The table lists the gap between filled and empty levels and maximum atomic spin moment of 6 point defects in crystals that contain fluorine. All values were calculated with PBE+D3(BJ) in CP2K 2026.2. Before these calculations, the structures had been relaxed with PBEsol.

```
crystal  crystal structure                       defect  gap between filled and empty levels (eV)  max. spin moment of an atom (μB)
K2AlF5              P4/mmm   Hg-doped, cell of 32 atoms                                     0.864                              0.26
MgF2              P4_2/mnm   Au-doped, cell of 24 atoms                                     0.598                              0.67
Mg3NF3               Pm-3m  F vacancy, cell of 27 atoms                                     0.259                              0.29
KMgF3     cubic perovskite  K vacancy, cell of 34 atoms                                     0.000                              0.06
BaSr3F8               R-3m   Na-doped, cell of 36 atoms                                     0.000                              0.11
BaBrF               P4/nmm                     12.5% Te                                     0.000                              0.77
```

No clear tendency links the gap between filled and empty levels to the maximum atomic spin moment in these data.